Listed here are maximum zone-centre phonon frequency without LO shift, minimum optical phonon frequency and mean nearest-neighbour distance for 11 crystals of space group I-42d. They were obtained from calculations with UPET at the PET-OMat-S level.

| crystal | max. phonon at Γ, no LO shift (cm⁻¹) | min. optical phonon at Γ (cm⁻¹) | mean nearest-neighbour distance (Å) |
|---|---|---|---|
| CuBSe2 | 565.8 | 70.4 | 2.175 |
| Al2CO | 785.7 | 260.7 | 1.937 |
| MgHgS2 | 340.5 | 36.8 | 2.499 |
| LiInS2 | 356.6 | 88.3 | 2.465 |
| CdSiAs2 | 368.1 | 46.8 | 2.466 |
| MgSnAs2 | 273.1 | 61.3 | 2.648 |
| LiAlS2 | 426.0 | 134.2 | 2.318 |
| KCoO2 | 618.1 | -50.8 | 2.096 |
| GaCuSe2 | 229.5 | 59.5 | 2.439 |
| LiGaS2 | 366.6 | 119.2 | 2.340 |
| GeS2 | 383.0 | 86.1 | 2.250 |

In this table the mean nearest-neighbour distance is largest for MgSnAs2 and smallest for Al2CO, with values of 2.648 Å and 1.937 Å. A larger mean nearest-neighbour distance mostly goes with a lower maximum zone-centre phonon frequency without LO shift in this set.

A counterexample is MgHgS2 against GaCuSe2: its mean nearest-neighbour distance is larger (2.499 Å against 2.439 Å), but its maximum zone-centre phonon frequency without LO shift of 340.5 cm⁻¹ is higher than the 229.5 cm⁻¹ of GaCuSe2. In the series LiAlS2 2.318 Å, LiGaS2 2.340 Å, LiInS2 2.465 Å, where one element is replaced by the next heavier member of its group, the mean nearest-neighbour distance rises monotonically.

Phonon frequencies are tabulated with imaginary values given a negative sign. Where a negative frequency appears, the structure is not stable in the form considered.